# A table of silicon vacancies in crystals that contain silicon with their defect formation energy and outward shift of the neighbours

Calculations with PBE in VASP 6.6.1 give the defect formation energy and outward shift of the neighbours for the 14 silicon vacancies in crystals that contain silicon in the table below.

```
crystal    crystal structure                                                                 defect  defect formation energy (eV)  mean outward shift of neighbours (Å)
Sr5Si3                I4/mcm                             Si vacancy (8-fold site), cell of 31 atoms                         1.494                                 0.107
Si2Sn                   Imm2                   Si vacancy (next to 2 Si and 2 Sn), cell of 29 atoms                         2.546                                −0.125
ZrTa2Si6                C222                            Si vacancy (10-fold site), cell of 35 atoms                         2.622                                −0.019
SiGeO4                  P2/c                                           Si vacancy, cell of 23 atoms                        13.402                                 0.121
Si3P4                  I-43d                                           Si vacancy, cell of 27 atoms                         0.645                                −0.488
TiMoSi2               Pmn2_1             Si vacancy (next to 3 Mo, 2 Si and 4 Ti), cell of 31 atoms                         2.128                                −0.019
Hf2TiWSi8               C222        Si vacancy (next to 3 Hf, 9 Si, 1 Ti and 1 W), cell of 23 atoms                         1.904                                −0.031
Si3GeO8                 Cmmm                             Si vacancy (site 2 of 2), cell of 23 atoms                        13.403                                 0.114
SiO2                P4_2/mnm  Si vacancy, +1.2% biaxial strain in the (001) plane, cell of 23 atoms                        13.384                                 0.124
Si3N4                  Fd-3m                             Si vacancy (6-fold site), cell of 27 atoms                         6.795                                 0.153
Ni6SiGe               P4/mmm                                           Si vacancy, cell of 31 atoms                         3.629                                 0.004
Cr2MoSi6                C222             Si vacancy (next to 2 Cr, 3 Mo and 5 Si), cell of 35 atoms                         1.544                                −0.051
SiC                NiAs type                                           Si vacancy, cell of 47 atoms                         1.646                                 0.096
SiSnC2                  P3m1                             Si vacancy (site 1 of 3), cell of 35 atoms                         5.871                                 0.469
```

In most of the table, the outward shift of the neighbours grows with the defect formation energy, so that a higher defect formation energy tends to come with a larger outward shift of the neighbours. One exception: the Si vacancy in Si2Sn has a higher defect formation energy than the Si vacancy in Sr5Si3 (2.546 eV against 1.494 eV), while its outward shift of the neighbours is smaller (−0.125 Å against 0.107 Å). The outward shift of the neighbours ranges from −0.488 Å for the Si vacancy in Si3P4 up to 0.469 Å for the Si vacancy in SiSnC2.

The defects are neutral, and their energies refer to atoms exchanged with the pure elements.